Data for crystals that contain chlorine: density, minimum direct gap and volume per atom

This table holds calculated density, minimum direct gap and volume per atom for 10 crystals that contain chlorine. I ran the calculations in VASP 6.6.1 at the r2SCAN level. The mean atomic mass is listed for reference and follows from the formula alone.

```json
[
  {"crystal": "Na3YCl6", "structure": "R-3", "mean atomic mass (u)": 37, "density (g/cm³)": 2.34, "minimum direct gap (eV)": 5.974, "volume per atom (Å³)": 26.260},
  {"crystal": "CaCl2", "structure": "rutile", "mean atomic mass (u)": 37, "density (g/cm³)": 2.15, "minimum direct gap (eV)": 5.946, "volume per atom (Å³)": 28.517},
  {"crystal": "ZnBe2Cl6", "structure": "C222", "mean atomic mass (u)": 33, "density (g/cm³)": 1.95, "minimum direct gap (eV)": 5.517, "volume per atom (Å³)": 28.049},
  {"crystal": "Ba2Cl2O", "structure": "Cmmm", "mean atomic mass (u)": 72, "density (g/cm³)": 4.29, "minimum direct gap (eV)": 3.655, "volume per atom (Å³)": 27.991},
  {"crystal": "LiCdCl3", "structure": "cubic perovskite", "mean atomic mass (u)": 45, "density (g/cm³)": 2.72, "minimum direct gap (eV)": 3.422, "volume per atom (Å³)": 27.573},
  {"crystal": "NaCdCl3", "structure": "cubic perovskite", "mean atomic mass (u)": 48, "density (g/cm³)": 2.90, "minimum direct gap (eV)": 3.383, "volume per atom (Å³)": 27.712},
  {"crystal": "K2SnCl6", "structure": "P4/mnc", "mean atomic mass (u)": 46, "density (g/cm³)": 2.71, "minimum direct gap (eV)": 3.256, "volume per atom (Å³)": 27.874},
  {"crystal": "LiAsCl6", "structure": "R-3", "mean atomic mass (u)": 37, "density (g/cm³)": 2.70, "minimum direct gap (eV)": 1.663, "volume per atom (Å³)": 22.615},
  {"crystal": "YH2Cl", "structure": "P6/mmm", "mean atomic mass (u)": 32, "density (g/cm³)": 3.13, "minimum direct gap (eV)": 1.632, "volume per atom (Å³)": 16.755},
  {"crystal": "Cd4IN6Cl", "structure": "C2", "mean atomic mass (u)": 58, "density (g/cm³)": 6.53, "minimum direct gap (eV)": 0.320, "volume per atom (Å³)": 14.743}
]
```

In this table the highest density belongs to Cd4IN6Cl, with 6.53 g/cm³, and the lowest density to ZnBe2Cl6, with 1.95 g/cm³. In most pairs of crystals, the one with the higher density has the smaller minimum direct gap. The tendency does not hold for Ba2Cl2O and LiAsCl6. The density of Ba2Cl2O is higher (4.29 g/cm³ against 2.70 g/cm³), but its minimum direct gap (3.655 eV) is larger than that of LiAsCl6 (1.663 eV). Averaged over the 3 crystals that contain cadmium, the density is 4.05 g/cm³. For the rest it is 2.75 g/cm³.